# Worked example with crystals of space group P4/mmm that contain gold and their longitudinal speed of sound and elastic constant C13

For this exercise we took 14 crystals of space group P4/mmm that contain gold and calculated their longitudinal speed of sound and elastic constant C13 with PET-OMat-S, using UPET. The results are in the table. The mean atomic mass in the table was not a result of the calculations. It followed directly from the chemical formula.

```
crystal,longitudinal speed of sound (km/s),C13 (GPa),mean atomic mass (u)
InAu,2.40,56.82,155.9
InAu2Pd,3.33,109.69,153.8
InCuAu2,3.09,95.55,143.1
InNiAu2,3.43,115.16,141.9
La2CuAu,3.13,41.60,134.6
InAuPd2,3.96,116.15,131.2
Zn2AuRe,3.72,113.23,128.5
In4AuPd,3.16,42.51,127.1
In4CuAu,3.12,40.61,120.0
Co2AuSn,4.29,124.40,108.4
Ni2AuSn,4.08,131.16,108.3
InNi2Au,4.24,122.65,107.3
AlNi6Au,5.25,155.50,72.0
K2FeAuH6,3.93,16.59,33.7
```

When we sorted the crystals by longitudinal speed of sound, the elastic constant C13 mostly rose along with it: where the longitudinal speed of sound was higher, the elastic constant C13 was usually higher too. The trend did not hold for every pair. K2FeAuH6 had the higher longitudinal speed of sound (3.93 km/s against 3.09 km/s), yet its elastic constant C13 (16.59 GPa) was lower than that of InCuAu2 (95.55 GPa). Looking down the elastic constant C13 column, we found the largest value for AlNi6Au (155.50 GPa) and the smallest for K2FeAuH6 (16.59 GPa). It was also useful to average by group. For the 4 crystals that contain nickel, the mean elastic constant C13 came to 131.12 GPa, compared with 75.72 GPa for the remaining crystals. With a longitudinal speed of sound of 3.96 km/s, InAuPd2 was almost level with K2FeAuH6 at 3.93 km/s. The elastic constant C13, however, was 116.15 GPa for InAuPd2 and 16.59 GPa for K2FeAuH6.